These 9 crystals that contain sulfur are listed with their band gaps, which we calculated with PBE0 in VASP. Before these calculations, the structures had been relaxed with PBEsol. The mean atomic mass is not a calculated result. It follows directly from the formula.

```
crystal      structure  band gap (eV)  mean atomic mass (u)
ZnHgTeS           P3m1           1.23                   106
Zn5TeSeS3       C222_1           3.14                    63
AlGaS3              Cm           3.03                    39
ZnCdHgS3          P3m1           2.29                    79
BaAg2S2          P-3m1           2.73                    83
BaHfSO2         P4/mmm           3.97                    76
Al2CS             P3m1           3.23                    25
Al2Ga2Se3S3         Cm           2.35                    53
ZnHgSeS            R3m           1.42                    94
```

As the mean atomic mass goes up, the band gap mostly goes down. Compare BaHfSO2 and AlGaS3. The mean atomic mass of BaHfSO2 is higher (76 u against 39 u), but its band gap is larger (3.97 eV against 3.03 eV). For the 3 crystals that contain mercury, the mean band gap comes to 1.65 eV. The others average 3.08 eV. Looking at band gap, the range runs from 1.23 eV for ZnHgTeS up to 3.97 eV for BaHfSO2.